This table covers 8 crystals of space group Aem2. Its columns show the density and lattice parameter b. Each value is the result of a calculation with PBEsol, done in Quantum ESPRESSO 7.5.

<table>
<tr><th>crystal</th><th>density (g/cm³)</th><th>b (Å)</th></tr>
<tr><td>Hg4Te2SeS</td><td>7.89</td><td>8.851</td></tr>
<tr><td>GaCd2AuO4</td><td>7.78</td><td>6.856</td></tr>
<tr><td>MgGePb2N4</td><td>7.72</td><td>7.411</td></tr>
<tr><td>GaCd2AgO4</td><td>6.56</td><td>6.832</td></tr>
<tr><td>InCuO</td><td>6.52</td><td>6.290</td></tr>
<tr><td>In2HgSe4</td><td>6.28</td><td>8.266</td></tr>
<tr><td>GaCuSiSe4</td><td>5.02</td><td>7.843</td></tr>
<tr><td>CaIn2Se4</td><td>4.98</td><td>8.561</td></tr>
</table>

Hg4Te2SeS has the highest density in the table, at 7.89 g/cm³. CaIn2Se4 has the lowest, at 4.98 g/cm³. Does the lattice parameter b follow the density here? Not in any clear way.

These are calculated results. They do not show whether all of the crystals can be made, and some of them exist only on paper.